The table lists 10 crystals of two elements. For each, the Young's modulus, elastic constant C13, elastic constant C12 and Debye temperature come from SevenNet-0 calculations run in SevenNet 0.13.0.

```
crystal,structure,Young's modulus (GPa),C13 (GPa),C12 (GPa),elastic Debye temperature (K)
IrRu6,P-3m1,81.3,269.0,284.50,203
TaN,I4_1md,387.7,216.8,251.61,475
Ni2Ru3,P4/mmm,118.5,215.8,218.96,282
ZrO2,P4_2/nmc,108.6,51.5,202.48,385
V2Mo,P6_3/mmc,74.6,206.7,201.40,256
Ga2O3,R-3,184.4,75.3,148.52,525
TiPd,P4/mmm,52.3,143.1,138.28,202
MnPd,P4/mmm,63.2,141.4,122.63,217
PdTe,NiAs type,19.2,92.5,93.72,105
Nb2S5,I4/mmm,55.2,52.2,81.10,300
```

Ga2O3 has the highest Debye temperature in the table (525 K). The lowest Debye temperature belongs to PdTe (105 K). There is a tendency for the Debye temperature to be higher in crystals whose Young's modulus is higher. Not every pair follows the tendency. IrRu6 has a higher Young's modulus than Nb2S5 (81.3 GPa against 55.2 GPa), yet its Debye temperature of 203 K is lower than the 300 K of Nb2S5. The mean Debye temperature is 175 K for the 3 crystals that contain palladium and 347 K for the remainder.